**A table of net spin moment per atom, volume per atom and formation energy for crystals of three elements**

For 12 crystals of three elements, the net spin moment per atom, volume per atom and formation energy were calculated with PBE+U using VASP, and the results are collected in the following table. The mean atomic mass in the table is not a result of the calculations but follows from the formula.

| crystal | structure | net moment per atom (μB) | volume per atom (Å³) | mean atomic mass (u) | formation energy (eV/atom) |
|---|---|---|---|---|---|
| Gd4MgCo | F-43m | 5.01 | 27.24 | 118.71 | -0.109 |
| LaGd2Co2 | R-3 | 2.89 | 23.32 | 114.26 | -0.074 |
| Eu2CdAs2 | Cmc2_1 | 2.80 | 28.69 | 113.23 | -0.962 |
| Eu2Ga5Ru3 | Ibam | 1.42 | 19.24 | 95.57 | -0.324 |
| Eu3Au14Bi | P3m1 | 1.17 | 21.40 | 190.14 | -0.430 |
| Mn2CoO5 | Amm2 | 0.75 | 11.21 | 31.10 | -1.668 |
| MnZnO3 | R-3 | 0.60 | 10.27 | 33.66 | -1.813 |
| NiCu6O4 | P2_12_12 | 0.18 | 12.15 | 45.82 | -0.602 |
| MnCoF4 | P-4m2 | 0.00 | 11.59 | 31.64 | -2.603 |
| CaFeF5 | P2_1/c | 0.00 | 14.76 | 27.27 | -3.358 |
| MnAg6O5 | Cmcm | 0.00 | 14.50 | 65.18 | -0.575 |
| CoHgF5 | P2_1/c | 0.00 | 14.75 | 50.64 | -1.983 |

Where the volume per atom is larger, the mean atomic mass is mostly higher too. Eu2CdAs2 and Eu3Au14Bi run against this tendency: the volume per atom of Eu2CdAs2 is larger (28.69 Å³ against 21.40 Å³), yet its mean atomic mass is lower (113.23 u against 190.14 u). Likewise, CaFeF5 has a larger volume per atom than MnZnO3 (14.76 Å³ versus 10.27 Å³), while its mean atomic mass is lower, with 27.27 u for CaFeF5 against 33.66 u for MnZnO3. Averaged over the 4 crystals that contain manganese, the volume per atom is 11.89 Å³. For the remaining crystals the mean is 20.19 Å³. Of all the entries, Eu2CdAs2 reaches the largest volume per atom and MnZnO3 the smallest volume per atom, at 28.69 Å³ and 10.27 Å³ respectively.